For 6 crystals of four elements, density of states near the Fermi level, net spin moment per atom and degree of spin polarisation near the Fermi level were computed using LDA in VASP, and the results are collected below. All calculations start from structures relaxed with PBE.

| crystal | structure | DOS within 0.2 eV of the Fermi level (states/eV per atom) | net moment per atom (μB) | degree of spin polarisation (%) |
|---|---|---|---|---|
| Fe2RuSbO6 | R3 | 0.64 | 0.09 | 41 |
| NiAgAuPd | Cm | 1.00 | 0.10 | 52 |
| Mn4AlGaB4 | C2/m | 0.69 | 0.12 | 22 |
| MnCoPdPt | Pmm2 | 1.10 | 1.51 | 32 |
| MnCoNiPd | Pmm2 | 1.06 | 1.52 | 38 |
| MnFe3Co2Ni2 | Fmmm | 1.16 | 2.01 | 64 |

In general, net spin moment per atom and density of states near the Fermi level go up together here, with a few departures. Not every pair fits. Mn4AlGaB4 has 0.12 μB for the net spin moment per atom and NiAgAuPd has 0.10 μB, but the density of states near the Fermi level of Mn4AlGaB4 (0.69 states/eV per atom) is lower than that of NiAgAuPd (1.00 states/eV per atom). The net spin moment per atom ranges from 0.09 μB for Fe2RuSbO6 to 2.01 μB for MnFe3Co2Ni2.